## Calculated formation energy and density of states near the Fermi level for crystals that contain germanium

Calculations with rev-vdW-DF2 in CP2K provide the formation energy and density of states near the Fermi level of 8 crystals that contain germanium, which are given in the table below. Unlike the other columns, the mean atomic mass is not calculated but taken from the formula.

| crystal | structure | formation energy (eV/atom) | mean atomic mass (u) | DOS within 0.2 eV of the Fermi level (states/eV per atom) |
|---|---|---|---|---|
| Si4GeC3 | Amm2 | 0.209 | 27.6 | 0.098 |
| Si3GeC | R3m | 0.364 | 33.8 | 0.070 |
| ZrHfSiGe | Pm | -0.797 | 92.6 | 0.314 |
| GeSn | zinc blende | 0.043 | 95.7 | 0.060 |
| Sc2Ge2Te5 | R3m | -0.713 | 97.0 | 0.180 |
| GeTe3S | Cm | -0.006 | 97.5 | 0.285 |
| Ta3SiGe4 | P-43m | 0.918 | 107.7 | 0.688 |
| WGe2 | I4/mmm | 0.157 | 109.7 | 0.318 |

The density of states near the Fermi level ranges from 0.060 states/eV per atom for GeSn to 0.688 states/eV per atom for Ta3SiGe4. A tendency can be seen in the table: a higher mean atomic mass mostly comes with a higher density of states near the Fermi level. Compare GeSn with Si4GeC3. The mean atomic mass is higher for GeSn (95.7 u, against 27.6 u), while the density of states near the Fermi level of GeSn is lower (0.060 states/eV per atom, against 0.098 states/eV per atom). With mean atomic mass values of 107.7 u and 109.7 u, Ta3SiGe4 and WGe2 are close in this respect. Their densities of states near the Fermi level, 0.688 states/eV per atom and 0.318 states/eV per atom, are not.